**Results for crystals of space group Fm-3m: volume per atom and density of states near the Fermi level**

This memo covers 9 crystals of space group Fm-3m. For each one the table gives volume per atom and density of states near the Fermi level, as calculated with PBEsol in ABINIT 10.8.3.

| crystal | volume per atom (Å³) | DOS within 0.2 eV of the Fermi level (states/eV per atom) |
|---|---|---|
| K2PbClF6 | 21.2 | 0.81 |
| AlAg7 | 16.5 | 0.23 |
| Cs2PbClF6 | 22.4 | 0.88 |
| Rb2PbClF6 | 21.6 | 0.83 |
| Y6Al2N | 23.7 | 0.69 |
| Na2PbClF6 | 20.6 | 0.77 |
| VMo3 | 14.7 | 0.52 |
| Ta3Ru | 16.3 | 0.58 |
| Cu7Au | 12.1 | 0.31 |

For density of states near the Fermi level, the range runs from 0.23 states/eV per atom for AlAg7 up to 0.88 states/eV per atom for Cs2PbClF6. Sorting by density of states near the Fermi level mostly sorts by volume per atom as well: crystals with a higher density of states near the Fermi level generally show a larger volume per atom. K2PbClF6 and Y6Al2N are a case where it does not hold. K2PbClF6 has 0.81 states/eV per atom for density of states near the Fermi level and Y6Al2N has 0.69 states/eV per atom, yet the volume per atom of K2PbClF6 is smaller, at 21.2 Å³ against 23.7 Å³. For Na2PbClF6 0.77 states/eV per atom, K2PbClF6 0.81 states/eV per atom, Rb2PbClF6 0.83 states/eV per atom, Cs2PbClF6 0.88 states/eV per atom, with one element stepping down the periodic table, the density of states near the Fermi level goes up at every step. Averaged over the 4 crystals that contain lead, the density of states near the Fermi level is 0.82 states/eV per atom. The others average 0.47 states/eV per atom.